## Calculated formation energy and maximum atomic spin moment of crystals of space group I4mm

Listed below are the formation energy and maximum atomic spin moment of 10 crystals of space group I4mm, as calculated using PBE and the unnamed code.

```
crystal         formation energy (eV/atom)  max. spin moment of an atom (μB)
Co3Ni2Cu2                             0.03                              1.78
CeIrSi3                              −0.83                              0.42
MnFeCo                                0.05                              1.82
SrCaRuO4                             −2.08                              0.14
Co3Ni2Pd2                             0.04                              1.90
ZrNbVN3                              −1.18                              1.04
BaCaRuO4                             −2.02                              0.46
Fe2Co3Ni2                             0.01                              2.53
Mn4Fe3Co4Ni4Cu                       −0.01                              3.22
SrMgVO4                              −2.44                              0.61
```

Among the crystals considered, Mn4Fe3Co4Ni4Cu has the largest maximum atomic spin moment (3.22 μB) and SrCaRuO4 the smallest (0.14 μB). Crystals with a higher formation energy tend to have a larger maximum atomic spin moment as well. Not all crystals follow this pattern. The formation energy is higher for MnFeCo (0.05 eV/atom) than for Mn4Fe3Co4Ni4Cu (−0.01 eV/atom), whereas the maximum atomic spin moment of MnFeCo (1.82 μB) is smaller than that of Mn4Fe3Co4Ni4Cu (3.22 μB). The mean maximum atomic spin moment is 2.25 μB for the 5 crystals that contain cobalt and 0.53 μB for the rest of the set.